Calculated density, formation energy and volume per atom of crystals that contain selenium

We calculated the density, formation energy and volume per atom of 9 crystals that contain selenium. The method was PBEsol. The calculations ran in GPAW. The column with the mean atomic mass needs no calculation. The formula determines it.

| crystal | structure | density (g/cm³) | formation energy (eV/atom) | mean atomic mass (u) | volume per atom (Å³) |
|---|---|---|---|---|---|
| ZnGa2Se4 | Aem2 | 5.23 | −0.61 | 74.4 | 23.6 |
| ZnIn2Se2S2 | Cmm2 | 4.94 | −0.61 | 73.9 | 24.8 |
| SnSe | rock salt | 6.25 | −0.44 | 98.8 | 26.3 |
| ZnCdSi2Se6 | R3 | 5.45 | −0.37 | 70.8 | 21.6 |
| SbSe3 | P4/mmm | 6.34 | 0.10 | 89.7 | 23.5 |
| BeCd2HgSe4 | Pmm2 | 6.23 | −0.50 | 93.8 | 25.0 |
| Cu2GeSe4 | I-42m | 5.67 | −0.15 | 73.7 | 21.6 |
| NbBiSe4 | P-4m2 | 6.96 | −0.32 | 103.0 | 24.6 |
| GaInTeSe | Pbcm | 6.16 | −0.36 | 97.8 | 26.3 |

ZnGa2Se4 and SbSe3 have nearly the same volume per atom: 23.6 Å³ and 23.5 Å³. Their mean atomic masses differ clearly: 74.4 u and 89.7 u. Crystals with a larger volume per atom mostly have a higher mean atomic mass as well.

Not every pair follows the trend. For ZnIn2Se2S2, the volume per atom is 24.8 Å³ and the mean atomic mass is 73.9 u. For SbSe3, they are 23.5 Å³ and 89.7 u. So ZnIn2Se2S2 has the larger volume per atom but the lower mean atomic mass. BeCd2HgSe4 and NbBiSe4 are another exception. BeCd2HgSe4 has the larger volume per atom, with 25.0 Å³ against 24.6 Å³. Yet its mean atomic mass of 93.8 u is lower than that of NbBiSe4, which is 103.0 u.